Computed elastic constant C13, c-axis product of resistivity and mean free path and electron–phonon coupling constant in a set of crystals of space group P4/mmm that contain gold

For 12 crystals of space group P4/mmm that contain gold, the elastic constant C13, c-axis product of resistivity and mean free path and electron–phonon coupling constant were calculated with PBEsol, using the unnamed plane-wave code. The results are given in the following table.

```
crystal  C13 (GPa)  c-axis product of resistivity and mean free path (×10⁻¹⁶ Ω m²)  electron–phonon coupling λ
InNi2Au        147                                                            16.8                        0.11
InAuPd2        144                                                            19.7                        0.12
AuPd           173                                                            12.0                        0.12
CoAuSn4         67                                                            13.1                        0.34
InNiAu2        141                                                             9.5                        0.38
NbAu3          166                                                            15.1                        0.38
InAu2Pd        142                                                             9.9                        0.42
AgAu2Sn        103                                                            11.3                        0.47
NiAuSn4         68                                                            10.6                        0.48
Y3Zn2Au         56                                                            18.8                        0.56
InCuAu2        135                                                             8.3                        0.56
AuPdSn4         74                                                            10.7                        0.59
```

As a tendency, the crystals whose elastic constant C13 is higher show a smaller electron–phonon coupling constant. An exception is found in InCuAu2 and CoAuSn4: the elastic constant C13 of InCuAu2 is higher (135 GPa against 67 GPa), but its electron–phonon coupling constant of 0.56 is larger than the 0.34 of CoAuSn4. Averaged over the 4 crystals that contain tin, the elastic constant C13 is 78 GPa, against 138 GPa for the remaining crystals.